**Copper-doped crystals: substitution energy and maximum gap near the Fermi level**

We ran PBE calculations in Quantum ESPRESSO on 13 copper-doped crystals, and what you see in the table are the resulting substitution energy and maximum gap near the Fermi level.

```json
[
  {"crystal": "Mg2CdAsP", "crystal structure": "P3m1", "defect": "Cu-doped, cell of 30 atoms", "substitution energy (eV)": 0.2, "max. gap near the Fermi level (eV)": 0.30},
  {"crystal": "NiO", "crystal structure": "R-3m", "defect": "Cu-doped, cell of 28 atoms", "substitution energy (eV)": 0.5, "max. gap near the Fermi level (eV)": 0.31},
  {"crystal": "TiNiSn", "crystal structure": "I-4m2", "defect": "Cu-doped, +0.75% biaxial strain in the (001) plane, cell of 24 atoms", "substitution energy (eV)": 1.1, "max. gap near the Fermi level (eV)": 0.38},
  {"crystal": "MgCdSn2O6", "crystal structure": "R3", "defect": "Cu-doped, cell of 40 atoms", "substitution energy (eV)": 5.3, "max. gap near the Fermi level (eV)": 0.56},
  {"crystal": "Na2ZnGeO4", "crystal structure": "C2/m", "defect": "Cu-doped, cell of 32 atoms", "substitution energy (eV)": 1.9, "max. gap near the Fermi level (eV)": 0.66},
  {"crystal": "KMgAs", "crystal structure": "P4/nmm", "defect": "Cu-doped, cell of 24 atoms", "substitution energy (eV)": 1.9, "max. gap near the Fermi level (eV)": 0.86},
  {"crystal": "ZnBeO2", "crystal structure": "P3m1", "defect": "Cu-doped, cell of 36 atoms", "substitution energy (eV)": 4.4, "max. gap near the Fermi level (eV)": 1.51},
  {"crystal": "MgGa2O4", "crystal structure": "spinel", "defect": "Cu-doped, cell of 28 atoms", "substitution energy (eV)": 5.1, "max. gap near the Fermi level (eV)": 1.75},
  {"crystal": "Mg4SiGeO8", "crystal structure": "Ima2", "defect": "Cu-doped, cell of 28 atoms", "substitution energy (eV)": 5.0, "max. gap near the Fermi level (eV)": 1.77},
  {"crystal": "Mg2TiGeO6", "crystal structure": "R3", "defect": "Cu-doped, cell of 40 atoms", "substitution energy (eV)": 5.2, "max. gap near the Fermi level (eV)": 1.81},
  {"crystal": "Mg3ZnO4", "crystal structure": "C2/m", "defect": "Cu-doped, cell of 32 atoms", "substitution energy (eV)": 2.2, "max. gap near the Fermi level (eV)": 1.88},
  {"crystal": "Li6ZnO4", "crystal structure": "P4_2/nmc", "defect": "Cu-doped, cell of 44 atoms", "substitution energy (eV)": 2.3, "max. gap near the Fermi level (eV)": 2.52},
  {"crystal": "ZrHf2TiO8", "crystal structure": "I-4", "defect": "Cu-doped, cell of 48 atoms", "substitution energy (eV)": 10.2, "max. gap near the Fermi level (eV)": 2.56}
]
```

Among these crystals, Cu-doped ZrHf2TiO8 has the highest substitution energy, 10.2 eV, while Cu-doped Mg2CdAsP has the lowest, 0.2 eV. There's a tendency here. Where the substitution energy is higher, the maximum gap near the Fermi level is usually larger as well. Against the trend, Cu-doped MgCdSn2O6 has a higher substitution energy than Cu-doped Mg3ZnO4, 5.3 eV against 2.2 eV, and a maximum gap near the Fermi level that is smaller, 0.56 eV against 1.88 eV. Going by the trend, Cu-doped MgGa2O4 has the higher substitution energy, 5.1 eV against 2.3 eV for Cu-doped Li6ZnO4, so one would expect the usual ordering in maximum gap near the Fermi level. It does not hold here either, since 1.75 eV for Cu-doped MgGa2O4 is smaller than 2.52 eV for Cu-doped Li6ZnO4. For Cu-doped MgCdSn2O6 and Cu-doped Mg2TiGeO6 the substitution energy hardly differs (5.3 eV and 5.2 eV), while the maximum gap near the Fermi level clearly does (0.56 eV and 1.81 eV). These are neutral defects. Their energies are given for exchanging atoms with the pure elements.